### Computed band gap, minimum optical phonon frequency and mean nearest-neighbour distance of crystals that contain sulfur

For 11 crystals that contain sulfur, the band gap, minimum optical phonon frequency and mean nearest-neighbour distance given below were calculated with rVV10 using the unnamed code.

```
crystal            band gap (eV)  min. optical phonon at Γ (cm⁻¹)  mean nearest-neighbour distance (Å)
GaS (C2/m)                 1.325                             64.1                               2.3777
ZrSeS (P2/m)               0.365                             62.9                               2.6338
Na2C2SN2O (Pm)             3.487                             48.7                               1.5474
HfS2 (Fd-3m)               0.620                             45.6                               2.5700
ZrSnS4 (P-3m1)             0.779                             28.0                               2.6049
AlS (P6_3/mmc)             1.532                             27.2                               2.3351
V3Se2S4 (P-3m1)            0.000                             24.3                               2.4061
InS (P6_3/mmc)             0.287                             23.7                               2.5675
CrMo3Se4S4 (P3m1)          0.000                             18.0                               2.4657
NbWMo2S8 (P-6m2)           0.000                             17.5                               2.4534
NbSnS4 (P-6m2)             0.000                            -58.6                               2.5785
```

The minimum optical phonon frequency and the band gap tend to rise together: a higher minimum optical phonon frequency usually means a larger band gap. The tendency does not hold for ZrSeS and AlS. Although ZrSeS has the higher minimum optical phonon frequency, 62.9 cm⁻¹ compared with 27.2 cm⁻¹, its band gap of 0.365 eV is smaller than the 1.532 eV of AlS. When a phonon frequency is listed as negative, the frequency is in fact imaginary. This indicates that the structure, in this form, is not stable.